VASP was used with PBE to calculate mean nearest-neighbour distances. The calculations cover 12 crystals of space group Pm-3n. The table below gives the results. The column for mean atomic mass does not come from the calculations. It is derived from the formula of each crystal.

```
crystal  mean atomic mass (u)  mean nearest-neighbour distance (Å)
W                         184                               2.6163
Ta                        181                               2.7339
Nb3Bi                     122                               2.7641
Nb3Pb                     121                               2.7636
V3Pb                       90                               2.5862
Ti3Ir                      84                               2.5795
V3Sn                       68                               2.5546
TiGe3                      66                               2.6654
ZnPd3O4                    56                               2.0895
V3Co                       53                               2.3926
V3Ni                       53                               2.4040
MgNi3O4                    33                               1.9416
```

The largest mean nearest-neighbour distance in the table is that of Nb3Bi, 2.7641 Å. The smallest is that of MgNi3O4, 1.9416 Å. In this table, a larger mean nearest-neighbour distance tends to go with a higher mean atomic mass. The tendency has exceptions. The tendency does not hold for every pair. For Nb3Pb, the mean nearest-neighbour distance is larger than for W (2.7636 Å and 2.6163 Å), but the mean atomic mass is lower (121 u and 184 u).